The table below covers 9 crystals of space group Pm-3m. Its columns give the Young's modulus and bulk modulus. None of these values was measured. They come from MACE-MPA-0 calculations in MACE.

| crystal | Young's modulus (GPa) | bulk modulus (GPa) |
|---|---|---|
| ScAl3N4 | 368 | 222 |
| TiV3Co8Sn4 | 77 | 178 |
| BaB6 | 295 | 167 |
| ZnFe3N | 206 | 165 |
| SrB6 | 229 | 160 |
| CaB6 | 151 | 149 |
| Ti3AlSi | 120 | 98 |
| Ag3IO | 29 | 68 |
| Li8Cd4Pd3Sn | 36 | 43 |

The Young's modulus spans a range from 29 GPa for Ag3IO to 368 GPa for ScAl3N4. Compare the bulk modulus with the Young's modulus. On the whole, a higher bulk modulus comes with a higher Young's modulus. The tendency does not always hold. For TiV3Co8Sn4 the bulk modulus is 178 GPa, for SrB6 it is 160 GPa. The Young's modulus of TiV3Co8Sn4 is 77 GPa, which is lower than the 229 GPa of SrB6. Here is a group series: CaB6 151 GPa, SrB6 229 GPa, BaB6 295 GPa. Only one element is swapped, each time for the next one down. The Young's modulus increases at each step.